# Table of densities of states near the Fermi level for crystals that contain palladium

I calculated the densities of states near the Fermi level of 9 crystals that contain palladium with PBEsol, using FLEUR, and the table lists the results. The column of mean atomic mass needs no calculation, since the formula fixes it.

```
crystal             mean atomic mass (u)  DOS within 0.2 eV of the Fermi level (states/eV per atom)
NiPd5Si3 (Amm2)                    75.01                                                        0.2
HfPdRuSi2 (I-4m2)                  88.43                                                        0.4
ZrPdPb2 (P4/nmm)                  153.01                                                        0.5
Pd3PtRu2Si3 (Amm2)                 88.97                                                        0.5
ZrNb2PdSi4 (Pm)                    61.97                                                        0.6
BaNiPdAs2 (I-4m2)                  90.46                                                        0.7
AuPd4 (R-3m)                      124.53                                                        1.7
Pd2Pt3 (C2/m)                     159.62                                                        1.8
Ni3Pd (Pmmn)                       70.62                                                        1.9
```

Of the crystals listed, Ni3Pd has the highest density of states near the Fermi level, 1.9 states/eV per atom, and NiPd5Si3 the lowest, 0.2 states/eV per atom. The mean atomic mass does not follow the density of states near the Fermi level in any clear way here.